The table lists the maximum atomic spin moment and maximum gap near the Fermi level of 8 point defects in crystals that contain magnesium, calculated with PBE in Quantum ESPRESSO.

```
crystal	crystal structure	defect	max. spin moment of an atom (μB)	max. gap near the Fermi level (eV)
MgZn2O3	Imm2	Mn-doped, cell of 30 atoms	3.871	0.638
MgGeO3	Cm	Mg vacancy (6-fold site), cell of 29 atoms	0.691	0.661
Mg2SiSnN4	I-4	C-doped, cell of 32 atoms	0.373	1.020
MgZnGa4O8	F-43m	Zn-on-Ga antisite, cell of 28 atoms	0.130	2.122
MgZnSi2N4	P2_1	12.5% C	0.348	2.373
MgHfN2	I-42d	Al-doped, cell of 32 atoms	0.131	2.557
MgAlGaO4	Imma	Na-doped, cell of 28 atoms	0.194	3.436
MgZnSi2O6	R3	12.5% Ga	0.076	4.144
```

A larger maximum gap near the Fermi level usually goes with a smaller maximum atomic spin moment in this set. One exception is Na-doped MgAlGaO4 compared with the Zn-on-Ga antisite in MgZnGa4O8. Its maximum gap near the Fermi level is larger (3.436 eV against 2.122 eV), while its maximum atomic spin moment is larger (0.194 μB against 0.130 μB). The maximum gap near the Fermi level ranges from 0.638 eV for Mn-doped MgZn2O3 up to 4.144 eV for MgZnSi2O6 with 12.5% Ga.